Collected below are 17 point defects in crystals that contain palladium and their maximum shift of a host atom, defect formation energy and outward shift of the neighbours, each value the result of a PET-OMAD-S calculation in UPET 0.3.1.

```
crystal,crystal structure,defect,max. shift of a host atom (Å),defect formation energy (eV),mean outward shift of neighbours (Å)
PdPtSi,half-Heusler,"Pd-on-Pt antisite, cell of 24 atoms",0.015,0.131,0.015
Ag2PdO2,Immm,"Ag-on-Pd antisite, cell of 35 atoms",0.344,0.529,0.309
TiPd2WSi4,P4/mmm,"Ti-on-Pd antisite (next to 2 Pd, 8 Si and 4 W), cell of 32 atoms",0.226,0.565,-0.001
PdGe,Pnma,"Pd vacancy, cell of 31 atoms",0.210,0.647,-0.066
Pd4SiGe,P-6,"Ge-on-Si antisite (site 2 of 2), cell of 36 atoms",0.051,0.729,0.041
NaYPd10,P6/mmm,"Pd vacancy (12-fold site), cell of 35 atoms",0.161,1.089,-0.039
NiCuPd4Sn2,Pmmm,"Sn-on-Pd antisite (site 1 of 3), cell of 32 atoms",0.179,1.245,0.038
Pd2Si,P-62m,"Pd-on-Si antisite (site 2 of 2), cell of 27 atoms",0.154,1.347,0.107
CuPd3,I4/mmm,"Pd vacancy (site 1 of 2), cell of 31 atoms",0.076,1.416,-0.042
LiPdPt6,P4/mmm,"Pt vacancy (next to 4 Pd and 8 Pt), cell of 31 atoms",0.112,1.442,-0.046
LiPd7,Fm-3m,"Pd vacancy (next to 2 Li and 10 Pd), cell of 31 atoms",0.055,1.472,-0.039
LuInPd,P-62m,"Pd-on-Lu antisite, cell of 27 atoms",0.480,1.504,-0.074
Pd4S,P-42_1c,"Pd-on-S antisite, cell of 40 atoms",0.198,1.758,0.154
PdRuSi4,R-3m,"Ru vacancy, cell of 23 atoms",0.464,2.089,-0.169
NiPd2PtSi4,Pm,"Pt vacancy (site 1 of 2), cell of 31 atoms",0.270,2.425,-0.105
Pd5PtSi3,Amm2,"Pd-on-Si antisite (next to 8 Pd and 1 Pt), cell of 36 atoms",0.180,2.533,0.130
Pd6Si2Ge,P3,"Si vacancy (site 1 of 2), cell of 26 atoms",0.255,2.671,0.046
```

Whatever connection there may be between maximum shift of a host atom and outward shift of the neighbours, it does not show up in these numbers. Energies of the defects, all neutral, are given for atoms exchanged with the pure elements.